Table of mean nearest-neighbour distance, density and formation energy for crystals that contain sulfur

The table lists the mean nearest-neighbour distance, density and formation energy of 11 crystals that contain sulfur, calculated with PET-MAD-S 1.6 in UPET.

```
crystal              mean nearest-neighbour distance (Å)  density (g/cm³)  formation energy (eV/atom)
Pb6TeSe2S3 (P4/mmm)                               3.0374              7.7                     -0.6273
HgPb3S4 (R-3m)                                    2.9168              7.8                     -0.5442
Sn2Te2SeS (Pm)                                    2.7600              5.6                     -0.2414
ZnHg2Te2S (P3m1)                                  2.6448              7.0                     -0.3003
RbY2CuS4 (Cmcm)                                   2.6004              4.0                     -1.9633
LaSc2S4Cl (P4/mmm)                                2.5583              2.8                     -2.2293
ZnCd3S4 (Cmmm)                                    2.5452              5.7                     -0.7282
ZnS (rock salt)                                   2.5301              5.0                     -0.7128
Ti7NbS8 (P-6m2)                                   2.4868              4.7                     -1.6105
GaInS3 (C2/m)                                     2.3382              4.3                     -0.8052
Li5PS4Cl2 (Amm2)                                  2.2246              2.0                     -1.4256
```

The highest formation energy belongs to Sn2Te2SeS, at -0.2414 eV/atom. The lowest formation energy belongs to LaSc2S4Cl, at -2.2293 eV/atom. On the whole, the formation energy and the density rise together: where the formation energy is higher, the density is mostly higher too.

The trend does not hold for Sn2Te2SeS and Pb6TeSe2S3. Although Sn2Te2SeS has the higher formation energy, -0.2414 eV/atom compared with -0.6273 eV/atom, its density of 5.6 g/cm³ is lower than that of Pb6TeSe2S3, 7.7 g/cm³. If we take only the 3 crystals that contain tellurium, the mean formation energy is -0.3897 eV/atom. The crystals outside this group give a mean of -1.2524 eV/atom.